For 10 crystals of space group Cmmm that contain oxygen, the table gives lattice parameter c, lattice parameter b and shear modulus as calculated with PBE in Quantum ESPRESSO 7.5.

```
crystal   c (Å)  b (Å)  shear modulus (GPa)
MgZnO2   3.3009   7.88                35.40
BiVO4    3.1348   7.13                59.40
HfSnO4   3.2233   6.89                93.28
ScTaO4   3.1304   6.92                95.21
TiSnO4   3.0930   6.72                98.05
HfGeO4   3.0813   6.71               108.85
TiGeO4   2.9179   6.51               118.61
SnSiO4   2.9773   6.50               121.96
TiSiO4   2.8032   6.36               144.06
SiGeO4   2.7989   6.21               161.04
```

The shear modulus is highest for SiGeO4 and lowest for MgZnO2, at 161.04 GPa and 35.40 GPa. Crystals with a larger lattice parameter b mostly have a lower shear modulus. Compare ScTaO4 with HfSnO4: lattice parameter b 6.92 Å against 6.89 Å, shear modulus 95.21 GPa against 93.28 GPa. The lattice parameter b of ScTaO4 is larger, and still its shear modulus is higher. Averaged over the 3 crystals that contain silicon, the shear modulus is 142.35 GPa, against 86.97 GPa for the others.